### Density, bulk modulus, mean nearest-neighbour distance and Young's modulus of crystals that contain hafnium

The table below lists the density, bulk modulus, mean nearest-neighbour distance and Young's modulus of 14 crystals that contain hafnium, all calculated with PET-MAD-S 1.6 in UPET.

| crystal | structure | density (g/cm³) | bulk modulus (GPa) | mean nearest-neighbour distance (Å) | Young's modulus (GPa) |
|---|---|---|---|---|---|
| HfPt8Mo | P-1 | 19.4 | 212.3 | 2.758 | 232 |
| HfWC2 | P4/mmm | 14.4 | 295.3 | 2.227 | 389 |
| Hf2VCN2 | Immm | 11.3 | 242.7 | 2.198 | 350 |
| ZrHfN2 | Fdd2 | 10.5 | 225.9 | 2.262 | 412 |
| HfNbC2 | P4/mmm | 10.4 | 252.1 | 2.274 | 432 |
| HfTaV4 | R-3m | 10.0 | 135.3 | 2.662 | 130 |
| HfCu2WO6 | R-3 | 8.7 | 214.8 | 1.959 | 195 |
| HfZnO3 | R3c | 8.4 | 179.5 | 1.987 | 213 |
| HfTiWMoSi4 | Pmm2 | 8.3 | 152.7 | 2.606 | 175 |
| ZrHfTi2N2 | Pm | 7.8 | 178.4 | 2.148 | 278 |
| ZrHfTi2Si2Ge2 | Pm | 7.1 | 126.3 | 2.573 | 198 |
| YHfCu2Si4 | P4mm | 6.4 | 111.6 | 2.547 | 183 |
| Ca4ZrHf3Te12 | P-1 | 6.2 | 44.7 | 2.933 | 60 |
| HfTi5Si4 | P4/m | 5.6 | 126.5 | 2.527 | 226 |

A higher density is usually found in the crystals with a higher bulk modulus, although not in every case. Compare HfNbC2 with HfPt8Mo. Although HfNbC2 has a higher bulk modulus (252.1 GPa versus 212.3 GPa), its density is lower (10.4 g/cm³ versus 19.4 g/cm³). In the bulk modulus column the two ends are HfWC2 and Ca4ZrHf3Te12: HfWC2 has the highest bulk modulus with 295.3 GPa, and Ca4ZrHf3Te12 the lowest bulk modulus with 44.7 GPa. If we split the table into the 3 crystals that contain carbon and the rest, the mean bulk modulus comes out at 263.4 GPa and 155.3 GPa respectively. HfPt8Mo and HfCu2WO6 have almost the same bulk modulus, 212.3 GPa and 214.8 GPa, but their density differs clearly, 19.4 g/cm³ against 8.7 g/cm³.